Using VASP at the rSCAN level, we calculated the ionisation energy, electron affinity and band gap of 10 single layers that contain sulfur. The values are listed below. Structural relaxation was done beforehand, with PBE.

| crystal | ionisation energy (eV) | electron affinity (eV) | band gap (eV) |
|---|---|---|---|
| Zr2PtSnS8 | 6.781 | 5.579 | 1.202 |
| CrPS4 | 6.220 | 4.885 | 1.335 |
| CrSiS3 | 6.406 | 4.797 | 1.609 |
| PtS2 | 6.705 | 4.724 | 1.981 |
| Bi6Te6Se2S | 5.751 | 4.612 | 1.139 |
| Pt2TeS3 | 6.032 | 4.539 | 1.494 |
| PtTeS | 5.152 | 4.483 | 0.669 |
| Bi2S3 | 6.143 | 4.469 | 1.674 |
| Sb2S3 | 5.728 | 4.296 | 1.432 |
| Sn2Pb2SO3 | 4.718 | 2.530 | 2.188 |

- At the top of the range for electron affinity is Zr2PtSnS8, with 5.579 eV. At the bottom is Sn2Pb2SO3, with 2.530 eV.
- On the whole, the electron affinity is larger where the ionisation energy is higher.
- Compare PtS2 with CrPS4: PtS2 has the higher ionisation energy (6.705 eV against 6.220 eV) but the smaller electron affinity (4.724 eV against 4.885 eV).